Calculated distance to the site's neighbours, maximum gap near the Fermi level and change in volume per atom for a set of point defects in crystals that contain germanium

This screening covered 15 point defects in crystals that contain germanium. Their distance to the site's neighbours, maximum gap near the Fermi level and change in volume per atom were computed with r2SCAN in VASP and are collected in the table.

| crystal | crystal structure | defect | mean distance to neighbours (Å) | max. gap near the Fermi level (eV) | change in volume (%) |
|---|---|---|---|---|---|
| SiGe2 | Pm | B-doped, cell of 24 atoms | 2.12 | 0.555 | -3.4 |
| ZrGeO4 | I4_1/a | Ta-doped, cell of 24 atoms | 2.17 | 3.534 | -1.2 |
| Si6Ge5C | Cm | 6.67% P | 2.31 | 0.365 | -1.1 |
| Si7Ge | I-42m | P-doped, cell of 32 atoms | 2.34 | 0.629 | -0.8 |
| Hf2SiGeO8 | I-4 | Nb-doped, cell of 24 atoms | 2.17 | 2.613 | -0.6 |
| Be2SiGeAs4 | I-4 | S-doped, cell of 32 atoms | 2.31 | 0.612 | -0.4 |
| Hf2GeSnO8 | Immm | Sc-doped, cell of 36 atoms | 2.10 | 2.810 | 0.2 |
| SiGe7 | Cm | P-doped, cell of 32 atoms | 2.43 | 0.345 | 0.9 |
| Si2GeN4 | Pm | 6.25% C | 1.84 | 1.745 | 1.4 |
| Si3Ge | P3m1 | Sb-doped, cell of 36 atoms | 2.58 | 0.458 | 1.4 |
| Mg4Si2GeSnN8 | P1 | Ga-doped, cell of 32 atoms | 1.93 | 2.918 | 1.8 |
| Si5GeN8 | I-4 | 20% Al | 1.85 | 3.502 | 3.1 |
| SiGe5N8 | I-4 | 12.5% O | 1.95 | 1.155 | 3.3 |
| ZnGeO3 | R3c | 12.5% Bi | 2.24 | 1.645 | 4.7 |
| GeO2 | rutile | 12.5% F | 2.10 | 1.264 | 7.8 |

Where the distance to the site's neighbours is larger, the maximum gap near the Fermi level is usually smaller. Ta-doped ZrGeO4 goes against the trend when set beside Si2GeN4 with 6.25% C. Its distance to the site's neighbours is larger, 2.17 Å against 1.84 Å, while its maximum gap near the Fermi level is larger, 3.534 eV against 1.745 eV. The same kind of exception appears for Nb-doped Hf2SiGeO8 and SiGe5N8 with 12.5% O. With 2.17 Å, Nb-doped Hf2SiGeO8 has a larger distance to the site's neighbours than SiGe5N8 with 12.5% O, which has 1.95 Å. Even so, the maximum gap near the Fermi level of Nb-doped Hf2SiGeO8 (2.613 eV) is larger than that of SiGe5N8 with 12.5% O (1.155 eV). If we split the table into crystals that contain nitrogen and those that do not, the 4 in the first group have a mean distance to the site's neighbours of 1.89 Å and the rest a mean of 2.26 Å. B-doped SiGe2 and Sc-doped Hf2GeSnO8 have nearly the same distance to the site's neighbours (2.12 Å and 2.10 Å), but their maximum gap near the Fermi level differs clearly: 0.555 eV against 2.810 eV.